Worked example with crystals that contain scandium and their volume per atom and formation energy

For this exercise we took 10 crystals that contain scandium and calculated their volume per atom and formation energy with PET-OMat-S, using UPET 0.3.1. The results are in the table.

```
crystal       structure  volume per atom (Å³)  formation energy (eV/atom)
Sc2Pd2Pb         P4/mbm                  19.9                       -0.77
Mg3ScAg4          Im-3m                  19.3                       -0.21
ScAuSi            P-6m2                  17.9                       -0.75
Sc3V3N8             P-6                  14.7                       -1.07
ScGaN2             P3m1                  13.2                       -1.05
ScGaN2           Pmc2_1                  13.1                       -1.06
Y3Sc2GaN6          P2/m                  13.1                       -1.44
Sc2Al2GaInN6         Cm                  12.9                       -1.06
YSc2InN4           P2/m                  12.7                       -1.33
ScAl4GaN6            Cm                  11.4                       -1.32
```

Next we compared the volume per atom with the formation energy. Crystals with a larger volume per atom mostly had a higher formation energy as well, though not in every case. The trend breaks for Y3Sc2GaN6 and ScAl4GaN6. Although the volume per atom of Y3Sc2GaN6 is larger (13.1 Å³, compared with 11.4 Å³ for ScAl4GaN6), the formation energy of Y3Sc2GaN6 is lower (-1.44 eV/atom, compared with -1.32 eV/atom). Averaged over the 7 crystals that contain nitrogen, the volume per atom was 13.0 Å³. Averaged over the others, it was 19.0 Å³.